Here you find 9 point defects in crystals that contain indium. For each of them, the maximum atomic spin moment and maximum gap near the Fermi level were calculated with r2SCAN+rVV10 in the unnamed plane-wave code, and the table shows the results. For the structure relaxation, r2SCAN was used, which is not the method behind the values shown here.

| crystal | crystal structure | defect | max. spin moment of an atom (μB) | max. gap near the Fermi level (eV) |
|---|---|---|---|---|
| Al2Ga3InN6 | Cm | 16.7% Mn | 3.245 | 0.670 |
| Ga3InN4 | P6_3mc | N interstitial, cell of 49 atoms | 0.247 | 0.653 |
| In2O3 | Pbcn | N-doped, cell of 40 atoms | 0.670 | 1.165 |
| MnIn2O4 | spinel | N-doped, cell of 28 atoms | 4.072 | 0.333 |
| ZnAlInO4 | Imma | Cd-doped, cell of 28 atoms | 0.162 | 2.185 |
| AlGaIn2As2P2 | Fmm2 | Fe-doped, cell of 32 atoms | 3.502 | 0.303 |
| AlGa2In3N6 | Cm | Cd-doped, cell of 36 atoms | 0.185 | 0.758 |
| InN | wurtzite | 6.25% Mn | 3.371 | 0.335 |
| Sc2AlInO6 | R3 | Pb-doped, cell of 40 atoms | 0.144 | 1.842 |

The maximum gap near the Fermi level ranges from 0.303 eV for Fe-doped AlGaIn2As2P2 to 2.185 eV for Cd-doped ZnAlInO4. The maximum atomic spin moment and the maximum gap near the Fermi level tend to move in opposite directions in this table, although not every pair of crystals follows the pattern. Not every pair fits. Take Al2Ga3InN6 with 16.7% Mn (maximum atomic spin moment 3.245 μB, maximum gap near the Fermi level 0.670 eV) and the N interstitial in Ga3InN4 (maximum atomic spin moment 0.247 μB, maximum gap near the Fermi level 0.653 eV): Al2Ga3InN6 with 16.7% Mn has the larger maximum atomic spin moment, yet its maximum gap near the Fermi level is larger. The 4 crystals that contain oxygen have a mean maximum gap near the Fermi level of 1.381 eV, the others one of 0.544 eV.